# Calculated net spin moments per atom for crystals of space group C2/m

This table holds the net spin moments per atom of 10 crystals of space group C2/m, calculated with r2SCAN in VASP. Before these calculations I had relaxed all crystal structures with PBE+U. The mean atomic mass in the table is not a calculated result. It follows from the formula.

```
crystal     mean atomic mass (u)  net moment per atom (μB)
K2FeF5                      28.6                      0.00
Cr2As2O7                    33.3                      0.00
VFe2Ag3O6                   48.5                      0.00
VMn4FeO8                    32.5                      0.30
SrV2F8                      31.0                      0.36
CsNa7Fe2O6                  31.3                      0.50
Li4Mn3ZnO8                  24.1                      0.69
Cs2Mn6O13                   38.3                      0.86
NaMn4O8                     28.5                      1.00
Mn6FeO8                     34.2                      1.32
```

K2FeF5 and NaMn4O8 have nearly the same mean atomic mass (28.6 u and 28.5 u) but clearly different net spin moments per atom: 0.00 μB and 1.00 μB. I see no clear relation between mean atomic mass and net spin moment per atom in this table. Mean net spin moment per atom: 0.83 μB for the 5 crystals that contain manganese, 0.17 μB for the others.

Calculations of this kind leave open whether all these crystals can be made. Some of them exist only on paper.